Work function and net spin moment per atom of films with (100) faces

This table lists the work function and net spin moment per atom of 14 films with (100) faces. The values were calculated with PBEsol in GPAW.

```
crystal           crystal structure                     film  work function (eV)  net moment per atom (μB)
TiVO4(100)                  P-42_1m                    6.8 Å                 5.4                     0.164
NiPd(100)                      C2/m                    8.5 Å                 5.2                     0.553
Ti2In4Cd(100)                     –  10 Å, Cd at the surface                 4.0                     0.190
FeCo4(100)                     C2/m                   10.7 Å                 4.8                     1.853
CoCu2(100)                   I4/mmm                    6.1 Å                 4.6                     0.548
Mo3Si3S2O10(100)                  –   10 Å, S at the surface                 5.2                     0.026
CoCu(100)                    P4/nmm                    5.4 Å                 4.8                     0.863
MgFeF4(100)                       –   10 Å, F at the surface                 5.2                     0.667
Fe3Ni2Pt(100)                  C2/m                    3.8 Å                 4.3                     1.716
LaMnSi(100)                  P4/nmm                   10.0 Å                 2.9                     0.569
CoCuO4(100)                    Cmmm                   12.1 Å                 7.5                     0.227
MnAlGe(100)                       –   8 Å, Mn at the surface                 4.6                     0.776
CeAuSb2(100)                 P4/nmm                    8.8 Å                 4.0                     0.147
FeNi3(100)                   I4/mmm                    7.0 Å                 4.8                     1.212
```

The net spin moment per atom does not show a clear connection to the work function here. Of all crystals in the table, FeCo4(100) has the largest net spin moment per atom, at 1.853 μB. Mo3Si3S2O10(100) has the smallest net spin moment per atom, at 0.026 μB.